Computed density of states near the Fermi level and Fermi velocity of crystals of two elements

We calculate the density of states near the Fermi level and Fermi velocity of 7 crystals of two elements with SG4 in VASP and collect the values in the table below. We take the crystal structures from an earlier relaxation with r2SCAN. The mean atomic mass is not a result of the calculations but follows from the formula.

```
crystal	structure	mean atomic mass (u)	DOS within 0.2 eV of the Fermi level (states/eV per atom)	mean Fermi velocity (×10⁵ m/s)
InPt3	Cu3Au type	175	0.8	3.85
Ta3Ru	P4/mmm	161	0.4	5.28
CuW	P4/mmm	124	0.8	4.84
RhW	P4/mmm	143	0.5	7.50
NbS	NiAs type	62	0.7	5.35
CoW	P4/mmm	121	0.6	5.08
IrW	P4/mmm	188	0.4	7.87
```

The Fermi velocity ranges from 3.85 ×10⁵ m/s for InPt3 to 7.87 ×10⁵ m/s for IrW. In most pairs of crystals, the one with the higher Fermi velocity has the lower density of states near the Fermi level. RhW and Ta3Ru go against this tendency: RhW has the higher Fermi velocity (7.50 ×10⁵ m/s against 5.28 ×10⁵ m/s), yet its density of states near the Fermi level is higher (0.5 states/eV per atom against 0.4 states/eV per atom).